**Computed density of states near the Fermi level, distance to the site's neighbours and change in volume per atom for point defects in crystals that contain titanium**

The table below has 9 point defects in crystals that contain titanium in it. The columns are density of states near the Fermi level, distance to the site's neighbours and change in volume per atom. None of it is measured. It all comes from PBEsol runs in the unnamed plane-wave code.

| crystal | crystal structure | defect | DOS within 0.4 eV of the Fermi level (states/eV per atom) | mean distance to neighbours (Å) | change in volume (%) |
|---|---|---|---|---|---|
| TiCdNi | P-62m | 11.1% Au | 0.898 | 2.803 | 1.594 |
| Ti2SiGe | Pmmm | 12.5% Ga | 0.631 | 2.784 | 0.280 |
| TiTa4Mo5 | P4/mmm | Hf-doped, cell of 40 atoms | 0.918 | 2.781 | 0.695 |
| TiPd3 | P6_3/mmc | 2.78% Au | 0.541 | 2.764 | 0.406 |
| TiTa2Si2 | P4/mbm | Al-doped, cell of 30 atoms | 0.326 | 2.624 | 0.633 |
| TiTaCo8Cu2 | R3m | 12.5% Au | 1.134 | 2.491 | 6.146 |
| TiB2 | P6/mmm | Sc-doped, cell of 24 atoms | 0.127 | 2.399 | 1.884 |
| ZrTi2Cr2N5 | R3m | 6.67% C | 0.453 | 2.163 | 0.584 |
| Ti4O5 | I4/m | W-doped, cell of 36 atoms | 0.442 | 2.109 | 0.309 |

For the change in volume per atom, the two ends are TiTaCo8Cu2 with 12.5% Au at 6.146 % and Ti2SiGe with 12.5% Ga at 0.280 %. The change in volume per atom doesn't tell you much about the density of states near the Fermi level here. They aren't related in any clear way. Mean change in volume per atom: 2.491 % for the 3 crystals that contain tantalum, 0.843 % for the others.